## Films with (11-20) faces: work function and density of states near the Fermi level

For 14 films with (11-20) faces, the table gives the work function and density of states near the Fermi level. These are calculated values, obtained with PBE in PySCF. The geometries used here come from an earlier relaxation with PBEsol, not with the method that produced the tabulated values.

| crystal | crystal structure | film | work function (eV) | DOS within 0.2 eV of the Fermi level (states/eV per atom) |
|---|---|---|---|---|
| Mo5Si2C3(11-20) | – | 7 Å, Si at the surface | 4.9 | 0.588 |
| WN(11-20) | WC type | 8.5 Å | 4.5 | 0.521 |
| MoP(11-20) | WC type | 9.6 Å | 4.7 | 0.872 |
| MoC(11-20) | – | 7 Å, C at the surface | 4.3 | 0.446 |
| CuSn(11-20) | NiAs type | 6.2 Å | 4.4 | 0.539 |
| Al5Cu7Sn2(11-20) | – | 10 Å, Sn at the surface | 4.2 | 0.225 |
| AlAs(11-20) | – | 9 Å, As at the surface | 5.2 | 0.249 |
| Al6Ag(11-20) | R-3 | 3.8 Å | 4.5 | 0.361 |
| SnGeSiC(11-20) | P3m1 | 5.6 Å | 5.0 | 0.344 |
| AlCu(11-20) | – | 10 Å, Al at the surface | 4.0 | 0.287 |
| Mo5Ge2C3(11-20) | – | 7 Å, Ge at the surface | 4.7 | 0.600 |
| RuMo(11-20) | WC type | 9.6 Å | 4.3 | 1.018 |
| TaGe2Sb(11-20) | R3m | 5.5 Å | 4.3 | 0.588 |
| Al5Sb2As3(11-20) | – | 9 Å, Sb at the surface | 4.9 | 0.268 |

If you sort the entries by density of states near the Fermi level, the work function does not follow any clear pattern. The density of states near the Fermi level spans a range from 0.225 states/eV per atom for Al5Cu7Sn2(11-20) up to 1.018 states/eV per atom for RuMo(11-20), which mark the lowest and highest values in the set. Among these crystals, 5 contain aluminium. Their mean density of states near the Fermi level is 0.278 states/eV per atom, while the rest have a mean density of states near the Fermi level of 0.613 states/eV per atom.